### Survey of surface energy, ionisation energy, mean nearest-neighbour distance and minimum direct gap in films with (110) faces

Calculations with PBEsol in Quantum ESPRESSO 7.5 gave the surface energy, ionisation energy, mean nearest-neighbour distance and minimum direct gap of the 16 films with (110) faces shown below.

```
crystal,crystal structure,film,surface energy (J/m²),ionisation energy (eV),mean nearest-neighbour distance (Å),minimum direct gap (eV)
CaC2(110),I4/mmm,10.8 Å,0.43,4.92,1.69,1.537
LiAlF4(110),P-43m,5.9 Å,0.28,9.88,1.71,6.914
MgV2O6(110),C2/m,9.8 Å,0.58,7.43,1.72,2.501
Ba2MgSO6(110),Fm-3m,5.5 Å,1.04,4.75,1.92,1.445
CsKSiF6(110),F-43m,6.1 Å,0.11,7.79,1.95,6.652
AlN(110),rock salt,17.2 Å,3.38,4.59,1.98,1.259
Mg2ZnCdO4(110),P4mm,8.8 Å,0.64,4.83,2.10,1.835
Y2ScInN4(110),P4mm,7.1 Å,1.02,3.55,2.26,1.033
GaP(110),zinc blende,9.6 Å,0.89,5.32,2.34,1.608
AlP(110),zinc blende,9.7 Å,1.00,5.72,2.34,1.237
LiCl(110),rock salt,9.0 Å,0.39,6.60,2.43,5.061
SrF2(110),fluorite,12.2 Å,0.58,6.53,2.44,5.609
SrO(110),rock salt,9.1 Å,1.29,3.10,2.44,1.662
CaSe(110),rock salt,8.4 Å,0.85,4.48,2.83,2.151
CsSrCl3(110),Cmcm,16.5 Å,0.27,6.69,2.93,4.773
BaS(110),rock salt,20.2 Å,0.72,3.86,3.10,1.661
```

LiAlF4(110) shows the largest minimum direct gap of the set, 6.914 eV, and Y2ScInN4(110) the smallest, 1.033 eV. A larger minimum direct gap generally goes with a lower surface energy. An exception is CaSe(110). With a larger minimum direct gap than CaC2(110) (2.151 eV and 1.537 eV), it has the higher surface energy (0.85 J/m² and 0.43 J/m²).